For 8 films with (100) faces, the minimum direct gap and electron affinity were calculated with LDA using CP2K 2026.2. The results are given below. All structures were relaxed with r2SCAN before these calculations.

| crystal | crystal structure | film | minimum direct gap (eV) | electron affinity (eV) |
|---|---|---|---|---|
| Ga2In3P5(100) | C2 | 18.0 Å | 1.04 | 3.71 |
| CdAg2SiS4(100) | I-42m | 5.5 Å | 2.18 | 3.80 |
| In5Sb3P2(100) | Imm2 | 4.4 Å | 1.44 | 3.89 |
| Si3Sn(100) | P2/m | 11.4 Å, H-capped | 0.66 | 3.96 |
| ZnCd2Se2S(100) | I-4m2 | 6.3 Å | 1.50 | 4.25 |
| GaAlAs2(100) | Pmn2_1 | 10.1 Å | 0.82 | 4.37 |
| Sc2GeTe4(100) | I-4m2 | 8.8 Å | 0.63 | 4.52 |
| TiGeO4(100) | I-4m2 | 3.7 Å | 3.69 | 5.07 |

The minimum direct gap and the electron affinity show no clear relation in this table. Of the crystals listed, TiGeO4(100) has the largest minimum direct gap (3.69 eV) and Sc2GeTe4(100) the smallest minimum direct gap (0.63 eV).